**Density of states near the Fermi level and minimum optical phonon frequency of crystals that contain germanium**

Below are calculated values of the density of states near the Fermi level and minimum optical phonon frequency for 14 crystals that contain germanium, obtained with PBEsol in SIESTA 5.4.2.

<table>
<tr><th>crystal</th><th>structure</th><th>DOS within 0.2 eV of the Fermi level (states/eV per atom)</th><th>min. optical phonon at Γ (cm⁻¹)</th></tr>
<tr><td>Al2Ge</td><td>CdI2 type</td><td>0.4</td><td>65</td></tr>
<tr><td>NaGe2</td><td>CdI2 type</td><td>0.5</td><td>123</td></tr>
<tr><td>CuGePF</td><td>P4/mmm</td><td>0.2</td><td>−106</td></tr>
<tr><td>SiGe2Pb</td><td>P-4m2</td><td>0.1</td><td>48</td></tr>
<tr><td>TaRuGe</td><td>P-6m2</td><td>0.5</td><td>112</td></tr>
<tr><td>GeSnSe4</td><td>Cmmm</td><td>0.5</td><td>−83</td></tr>
<tr><td>Li2AuGe</td><td>F-43m</td><td>0.3</td><td>148</td></tr>
<tr><td>CdAu2GeTe4</td><td>I-42m</td><td>0.1</td><td>16</td></tr>
<tr><td>BaAlGe</td><td>P-6m2</td><td>0.5</td><td>45</td></tr>
<tr><td>WSiGe</td><td>I4mm</td><td>0.2</td><td>195</td></tr>
<tr><td>Na2GePbS4</td><td>C2/m</td><td>0.4</td><td>62</td></tr>
<tr><td>YCrGe3</td><td>P6_3/mmc</td><td>0.4</td><td>58</td></tr>
<tr><td>Ti3VSi2Ge2</td><td>Pmmm</td><td>0.7</td><td>53</td></tr>
<tr><td>Cd3Ni4Ge3</td><td>P2/m</td><td>0.4</td><td>70</td></tr>
</table>

Within this table, the density of states near the Fermi level and the minimum optical phonon frequency show no clear relation to each other. The highest minimum optical phonon frequency in the table belongs to WSiGe, at 195 cm⁻¹, while CuGePF has the lowest, at −106 cm⁻¹.

Where the phonon table shows a negative frequency, this denotes an imaginary frequency, so the structure cannot be considered stable in this form.